### Crystals of two elements, calculated density and volume per atom

The table lists density and volume per atom for 13 crystals of two elements, calculated with r2SCAN+D4 in VASP. Mean atomic mass comes from the formula, not from the calculations.

| crystal | structure | density (g/cm³) | volume per atom (Å³) | mean atomic mass (u) |
|---|---|---|---|---|
| PbTe | rock salt | 8.1 | 34.40 | 167.4 |
| AlPt | CsCl type | 12.9 | 14.28 | 111.0 |
| TaN | P-62m | 14.2 | 11.36 | 97.5 |
| HfN | rock salt | 14.0 | 11.41 | 96.2 |
| LiW | Fd-3m | 10.8 | 14.70 | 95.4 |
| BaO | rock salt | 5.9 | 21.58 | 76.7 |
| Zr3S2 | R32 | 5.6 | 20.10 | 67.6 |
| Li3Pb | Fm-3m | 5.2 | 18.19 | 57.0 |
| SiSe | WC type | 4.4 | 19.98 | 53.5 |
| BAs | CsCl type | 5.8 | 12.38 | 42.9 |
| CoO | rock salt | 6.7 | 9.27 | 37.5 |
| ScAl3 | Cu3Au type | 3.1 | 16.86 | 31.5 |
| BN | P6_3/mmc | 2.3 | 8.91 | 12.4 |

The highest density belongs to TaN (14.2 g/cm³), the lowest to BN (2.3 g/cm³). As mean atomic mass rises, density mostly rises too.

Against this tendency, the mean atomic mass of PbTe exceeds that of HfN (167.4 u against 96.2 u), while its density is lower: 8.1 g/cm³ against 14.0 g/cm³. PbTe is less dense than HfN despite heavier atoms, because its atoms take up more room: 34.40 Å³ per atom against 11.41 Å³. Density is the mean atomic mass divided by the volume per atom, so the extra room outweighs the extra mass.